# Crystals of four elements: calculated minimum direct gaps

For this numerical experiment the minimum direct gaps of 13 crystals of four elements were calculated with evGW@r2SCAN, using VASP 6.6.1, and the results are collected in the following table. As a preliminary step, the crystal structures had been relaxed with r2SCAN, and these structures were then used unchanged. The mean atomic mass in the table is not a result of the calculations but follows directly from the chemical formula.

```
crystal     structure  minimum direct gap (eV)  mean atomic mass (u)
CuBC4N4         P-43m                    6.465                    18
Mg2ZnCdO4        P3m1                    2.923                    36
TaNbH2O6           R3                    4.573                    37
Li2TaNbO6          R3                    6.015                    38
KInP2S7            C2                    4.146                    40
Al6SbAsP4        C222                    2.062                    40
Na2TaNbO6          R3                    4.978                    42
TaNbAg2O6          R3                    4.026                    59
Al6Sb3As2P         Cm                    1.533                    59
ZnAlAsSe          R3m                    2.915                    62
MgCdSeS          Pmm2                    3.418                    62
GaIn4As2P3       Imm2                    1.049                    77
GaIn4Sb2P3       Imm2                    0.600                    87
```

The calculated minimum direct gap reaches its largest value for CuBC4N4, namely 6.465 eV, and its smallest for GaIn4Sb2P3, namely 0.600 eV. On the whole, the mean atomic mass is lower where the minimum direct gap is larger, even if not every pair of crystals follows this pattern. One pair that departs from this trend is Na2TaNbO6 and Mg2ZnCdO4. Although the minimum direct gap of Na2TaNbO6 is larger (4.978 eV compared with 2.923 eV), its mean atomic mass of 42 u is higher than the 36 u found for Mg2ZnCdO4. If only the 3 crystals that contain antimony are considered, the average minimum direct gap is 1.398 eV, whereas the other crystals give an average of 4.051 eV.